Formation energy, density of states near the Fermi level and lattice parameter c calculated for crystals of space group I4mm

The following table reports calculated formation energy, density of states near the Fermi level and lattice parameter c for 11 crystals of space group I4mm, obtained with AM05 in VASP. The mean atomic mass listed in the table is not a calculated quantity but follows directly from the chemical formula.

```json
[
  {"crystal": "InCuSn", "mean atomic mass (u)": 99, "formation energy (eV/atom)": 0.08, "DOS within 0.2 eV of the Fermi level (states/eV per atom)": 0.417, "c (Å)": 12.183},
  {"crystal": "MgGa3Pt", "mean atomic mass (u)": 86, "formation energy (eV/atom)": -0.41, "DOS within 0.2 eV of the Fermi level (states/eV per atom)": 0.332, "c (Å)": 12.073},
  {"crystal": "AlCuSn", "mean atomic mass (u)": 70, "formation energy (eV/atom)": 0.07, "DOS within 0.2 eV of the Fermi level (states/eV per atom)": 0.368, "c (Å)": 11.628},
  {"crystal": "GaCuSn", "mean atomic mass (u)": 84, "formation energy (eV/atom)": 0.07, "DOS within 0.2 eV of the Fermi level (states/eV per atom)": 0.390, "c (Å)": 11.561},
  {"crystal": "CdIrSi3", "mean atomic mass (u)": 78, "formation energy (eV/atom)": -0.19, "DOS within 0.2 eV of the Fermi level (states/eV per atom)": 0.382, "c (Å)": 10.854},
  {"crystal": "BaGa3Pt", "mean atomic mass (u)": 108, "formation energy (eV/atom)": -0.64, "DOS within 0.2 eV of the Fermi level (states/eV per atom)": 0.486, "c (Å)": 10.603},
  {"crystal": "SrGa3Pt", "mean atomic mass (u)": 98, "formation energy (eV/atom)": -0.66, "DOS within 0.2 eV of the Fermi level (states/eV per atom)": 0.412, "c (Å)": 10.580},
  {"crystal": "LaGa3Pt", "mean atomic mass (u)": 109, "formation energy (eV/atom)": -0.85, "DOS within 0.2 eV of the Fermi level (states/eV per atom)": 0.450, "c (Å)": 10.452},
  {"crystal": "CaIrSi3", "mean atomic mass (u)": 63, "formation energy (eV/atom)": -0.68, "DOS within 0.2 eV of the Fermi level (states/eV per atom)": 0.375, "c (Å)": 9.848},
  {"crystal": "LaIrSi3", "mean atomic mass (u)": 83, "formation energy (eV/atom)": -0.93, "DOS within 0.2 eV of the Fermi level (states/eV per atom)": 0.322, "c (Å)": 9.804},
  {"crystal": "ScIrSi3", "mean atomic mass (u)": 64, "formation energy (eV/atom)": -0.70, "DOS within 0.2 eV of the Fermi level (states/eV per atom)": 0.316, "c (Å)": 9.766}
]
```

The density of states near the Fermi level ranges from 0.316 states/eV per atom for ScIrSi3 to 0.486 states/eV per atom for BaGa3Pt. In general, the mean atomic mass increases with the density of states near the Fermi level, so that a higher density of states near the Fermi level mostly goes along with a higher mean atomic mass. For CdIrSi3 and MgGa3Pt the trend is reversed: CdIrSi3 has the higher density of states near the Fermi level of the two (0.382 states/eV per atom against 0.332 states/eV per atom), while its mean atomic mass is lower (78 u against 86 u). Each step down the group in the series AlCuSn 0.368 states/eV per atom, GaCuSn 0.390 states/eV per atom, InCuSn 0.417 states/eV per atom is accompanied by an increase in the density of states near the Fermi level. For the 4 crystals that contain silicon, we obtain a mean density of states near the Fermi level of 0.349 states/eV per atom, while the rest average 0.408 states/eV per atom.